Maximum zone-centre phonon frequency without LO shift and transverse speed of sound of crystals of space group Imm2

This table holds maximum zone-centre phonon frequency without LO shift and transverse speed of sound for 10 crystals of space group Imm2. The calculations used PET-OMAD-S as implemented in UPET.

```
crystal     max. phonon at Γ, no LO shift (cm⁻¹)  transverse speed of sound (km/s)
ZnCdHgTe3                                    174                             1.542
ZrHf2CN2                                     622                             3.712
Si2Ge3Sn                                     387                             2.708
Nb2AsP                                       361                             3.388
HfTa2Nb2C5                                   653                             3.616
Al3AsPN                                      501                             3.828
Si3GeC2                                      751                             5.281
Si9Ge                                        500                             4.302
Si9Sn                                        492                             3.845
Si9Pb                                        491                             3.395
```

Crystals with a higher transverse speed of sound mostly have a higher maximum zone-centre phonon frequency without LO shift as well. Not all crystals follow this. Si9Ge has a higher transverse speed of sound than HfTa2Nb2C5, 4.302 km/s against 3.616 km/s. Its maximum zone-centre phonon frequency without LO shift, 500 cm⁻¹, is still lower than the 653 cm⁻¹ of HfTa2Nb2C5. Down the group, the transverse speed of sound falls at each step: Si9Ge 4.302 km/s, Si9Sn 3.845 km/s, Si9Pb 3.395 km/s. The highest transverse speed of sound is found for Si3GeC2 (5.281 km/s), the lowest transverse speed of sound for ZnCdHgTe3 (1.542 km/s). Of the crystals, 3 contain carbon. Their mean transverse speed of sound is 4.203 km/s, against 3.287 km/s for the others.